Below are calculated values of electron affinity, surface energy, ionisation energy and mean nearest-neighbour distance for 7 films with (10-10) faces that contain carbon. The calculations used PBEsol in VASP 6.6.1.

```
crystal        crystal structure   film  electron affinity (eV)  surface energy (J/m²)  ionisation energy (eV)  mean nearest-neighbour distance (Å)
SiC(10-10)             NiAs type  4.9 Å                    5.75                   2.92                     5.8                               1.9679
VAlC2(10-10)              P6_3mc  8.6 Å                    5.12                   1.84                     5.2                               1.9335
TiSiC2(10-10)             P6_3mc  8.4 Å                    4.39                   2.03                     5.0                               1.8963
HfTiC2(10-10)               R-3m  3.6 Å                    3.47                   3.15                     3.9                               2.0867
HfC(10-10)                P6_3mc  9.8 Å                    3.39                   2.20                     3.4                               2.1285
ZrHfC2(10-10)               R-3m  3.8 Å                    3.25                   3.02                     3.6                               2.1607
ZrSiC2(10-10)             P6_3mc  5.7 Å                    2.95                   1.43                     3.0                               1.9024
```

Crystals with a higher ionisation energy mostly have a larger electron affinity as well. The tendency has exceptions. ZrHfC2(10-10) and HfC(10-10) do not fit the tendency. The ionisation energy is 3.6 eV for ZrHfC2(10-10) and 3.4 eV for HfC(10-10). The electron affinity is 3.25 eV for ZrHfC2(10-10) and 3.39 eV for HfC(10-10), so the electron affinity of ZrHfC2(10-10) is smaller. The ionisation energy is highest for SiC(10-10), with 5.8 eV. It is lowest for ZrSiC2(10-10), with 3.0 eV.